For 7 carbon-doped crystals, the table reports gap between filled and empty levels and maximum atomic spin moment as obtained from calculations with r2SCAN. These calculations were carried out in VASP. The crystal structures were relaxed beforehand with PBE.

| crystal | crystal structure | defect | gap between filled and empty levels (eV) | max. spin moment of an atom (μB) |
|---|---|---|---|---|
| MgSiN2 | R3m | C-doped, cell of 28 atoms | 0.000 | 0.118 |
| YScIn2N4 | R-3m | C-doped, cell of 32 atoms | 0.000 | 0.270 |
| AlN | P6_3/mmc | C-doped, cell of 32 atoms | 0.119 | 0.278 |
| ScAl5N6 | R3 | C-doped, cell of 24 atoms | 0.243 | 0.273 |
| YAl3N4 | P3m1 | C-doped, cell of 32 atoms | 0.693 | 0.313 |
| Si5Ge7N16 | P1 | C-doped, cell of 28 atoms | 1.520 | 0.412 |
| Si3Ge3N8 | R3 | C-doped, cell of 28 atoms | 1.644 | 0.384 |

Averaged over the 3 crystals that contain silicon, the gap between filled and empty levels is 1.055 eV. For the rest of the table the mean is 0.264 eV. Where the maximum atomic spin moment is larger, the gap between filled and empty levels is usually larger as well. The trend does not hold for C-doped AlN relative to C-doped ScAl5N6. The maximum atomic spin moment is larger for C-doped AlN (0.278 μB) than for C-doped ScAl5N6 (0.273 μB). The gap between filled and empty levels of C-doped AlN (0.119 eV) is nonetheless smaller than that of C-doped ScAl5N6 (0.243 eV).